Results for crystals that contain nickel: density of states near the Fermi level, magnetocrystalline anisotropy energy and maximum zone-centre phonon frequency without LO shift

This table gives calculated values of the density of states near the Fermi level, magnetocrystalline anisotropy energy and maximum zone-centre phonon frequency without LO shift for 8 crystals that contain nickel. The calculations used PBEsol and were carried out in the unnamed plane-wave code.

| crystal | structure | DOS within 0.2 eV of the Fermi level (states/eV per atom) | magnetic anisotropy, positive for an easy axis (meV/atom) | max. phonon at Γ, no LO shift (cm⁻¹) |
|---|---|---|---|---|
| MnAlNiAu | Pmmm | 0.8 | −0.1310 | 323.95 |
| MnNi | CsCl type | 0.8 | 0.0000 | 258.74 |
| MnNiSn | P6_3/mmc | 0.7 | 0.0467 | 247.65 |
| CaCoNiGe2 | I-4m2 | 0.6 | −0.0085 | 279.64 |
| MnZnNiRh | Pmmm | 0.5 | −0.0278 | 282.27 |
| MnAlNiIr | Pmmm | 0.4 | −0.8970 | 359.37 |
| MnInNiRh | Pmmm | 0.4 | −0.0891 | 246.20 |
| MnAlNiRh | Pmmm | 0.4 | −0.0907 | 354.34 |

Among the crystals in the table, MnNiSn has the highest magnetocrystalline anisotropy energy, at 0.0467 meV/atom, and MnAlNiIr has the lowest magnetocrystalline anisotropy energy, at −0.8970 meV/atom. Crystals with a higher maximum zone-centre phonon frequency without LO shift generally have a lower magnetocrystalline anisotropy energy, although the relation is not strict. A counterexample is provided by MnNi and MnInNiRh. With a maximum zone-centre phonon frequency without LO shift of 258.74 cm⁻¹, MnNi exceeds the 246.20 cm⁻¹ of MnInNiRh in this respect, yet its magnetocrystalline anisotropy energy is higher: 0.0000 meV/atom, as opposed to −0.0891 meV/atom for MnInNiRh.

Whether each of these crystals can be made is not settled by calculations of this type, and some have so far been described only on paper.